## Minimum optical phonon frequency and Young's modulus of crystals of space group P4mm: Calculated Values

This table covers 12 crystals of space group P4mm. Their minimum optical phonon frequency and Young's modulus come from EAM calculations run in LAMMPS.

```
crystal     min. optical phonon at Γ (cm⁻¹)  Young's modulus (GPa)
FeNi3Pt4                                 90                    161
TiTaMo2                                 127                    224
Fe2Co3Ni3                               147                    161
Fe2Co3Pd3                               116                    146
Au5Pt3                                   25                     93
ZrTiCu2                                  42                    109
FeCo3Ni3Pt                              116                    163
Co3Ni3Pt2                                92                    166
ZrTaCu2                                  31                    109
Co3Au5                                   41                    108
Fe2Co3Pt3                                94                    148
Au5Pd3                                   35                     97
```

In most pairs, the crystal with the higher minimum optical phonon frequency also has the higher Young's modulus. Fe2Co3Ni3 and Co3Ni3Pt2 run against this tendency: Fe2Co3Ni3 has the higher minimum optical phonon frequency (147 cm⁻¹ against 92 cm⁻¹), yet its Young's modulus is lower, 161 GPa against 166 GPa. Another case runs against the trend. Fe2Co3Pd3 has a higher minimum optical phonon frequency than FeNi3Pt4, 116 cm⁻¹ against 90 cm⁻¹, but its Young's modulus of 146 GPa is lower than the 161 GPa of FeNi3Pt4.